Each of the 14 crystals that contain iron in the table has its formation energy and maximum atomic spin moment from a calculation with PBE, run in VASP 6.6.1.

```
crystal,formation energy (eV/atom),max. spin moment of an atom (μB)
Sc2AlFeO6 (Fm-3m),-2.34,0.95
MnFeS2O8 (Amm2),-1.34,4.54
InFe3O6 (R3),-1.29,3.82
Nb4Fe4Si7 (I4/mmm),-0.61,0.64
LuAlFe (Amm2),-0.35,1.94
SrFe9As3P2 (P6_3/mmc),-0.33,2.05
Y2FeC4 (Ibam),-0.31,0.00
ScTaFe4 (P6_3mc),-0.22,1.75
FeRe3As10 (P-1),-0.03,0.95
Y2Mn5Fe6Co6 (R-3m),-0.01,1.96
FeAsP (P4_12_12),-0.01,1.44
MnFeCoNi (Amm2),-0.01,3.27
Mn8Fe4B (Fd-3m),0.24,2.62
K2Fe21C6 (Fm-3m),0.42,2.49
```

In this table, the maximum atomic spin moment and the formation energy show no clear relation. Of all entries, K2Fe21C6 shows the highest formation energy and Sc2AlFeO6 the lowest formation energy. The 3 crystals that contain oxygen have a mean formation energy of -1.66 eV/atom, the others one of -0.11 eV/atom.